All values in the following table come from PET-OMat-S+D3(BJ) calculations in UPET 0.3.1 and give the distance to the site's neighbours and substitution energy of 16 point defects in crystals that contain selenium.

```
crystal      crystal structure                             defect  mean distance to neighbours (Å)  substitution energy (eV)
WMo3Se3S5                   Cm         Sb-doped, cell of 24 atoms                           2.6453                      4.96
HfSeS                     P3m1         Sb-doped, cell of 36 atoms                           2.8998                      3.32
WSe2                  P6_3/mmc         Ir-doped, cell of 24 atoms                           2.5545                      2.48
Mo4TeSeS6                   Pm         Bi-doped, cell of 24 atoms                           2.8476                      1.92
Al3Ga5Se4S4               P3m1          P-doped, cell of 48 atoms                           2.3215                      1.92
Mg3Te2Se                  Imm2         Al-doped, cell of 30 atoms                           2.5942                      1.64
ScAlSe3                   P3m1         Cd-doped, cell of 35 atoms                           2.6277                      0.93
Zn2SeS                  P6_3mc         Cl-doped, cell of 32 atoms                           2.5865                      0.73
InSe                     P-6m2          I-doped, cell of 32 atoms                           2.9659                      0.41
Zn6SeS5                   P3m1         Cd-doped, cell of 36 atoms                           2.5312                      0.40
ZrSe2                CdI2 type         Hf-doped, cell of 27 atoms                           2.6683                      0.02
Mo2Se3S                 Pmn2_1         Cl-doped, cell of 24 atoms                           2.4694                      0.02
In4Se3S                   P3m1         Cl-doped, cell of 32 atoms                           2.7346                     -0.01
In2SeS                       –  Cl-doped, sheet, cell of 36 atoms                           2.7136                     -0.65
ZrSnSeS3                  P3m1         Br-doped, cell of 24 atoms                           2.7933                     -0.66
WTeSe                     P3m1         Nb-doped, cell of 36 atoms                           2.5968                     -1.32
```

We could not find any clear connection between the substitution energy and the distance to the site's neighbours in these crystals. Averaged over the 3 crystals that contain molybdenum, the substitution energy is 2.30 eV, compared with 0.71 eV for the rest.

Each defect is neutral, and its energy is computed for atoms exchanged with the pure elements.